The band gaps of crystals that contain lead

The band gaps of 6 crystals that contain lead are shown below. They were computed with VASP 6.6.1 at the HSE06 level. The crystal structures had been relaxed with PBEsol before these calculations. The column for mean atomic mass is taken from the formula of each crystal. It is not a calculated result.

| crystal | structure | mean atomic mass (u) | band gap (eV) |
|---|---|---|---|
| SrZrTiPbO6 | Pmm2 | 53 | 3.7 |
| CaLi4Ta4PbO14 | Cmmm | 51 | 3.4 |
| PbSbAsO6 | P-31c | 56 | 3.3 |
| PbSbClO2 | Cmcm | 79 | 2.8 |
| Cs2SnPbCl6 | P4/mmm | 80 | 1.8 |
| SiPbC2 | P3m1 | 65 | 1.2 |

The band gap of SrZrTiPbO6 is 3.7 eV. This is the largest value in the table. The band gap of SiPbC2 is the smallest, at 1.2 eV. The table shows a tendency. The larger the band gap, the lower the mean atomic mass, in most cases. The tendency does not hold for SrZrTiPbO6 and CaLi4Ta4PbO14. The band gap of SrZrTiPbO6 is larger: 3.7 eV against 3.4 eV. But its mean atomic mass is higher: 53 u against 51 u. The calculations say nothing about whether every crystal here can be made. Some have so far been described only on paper.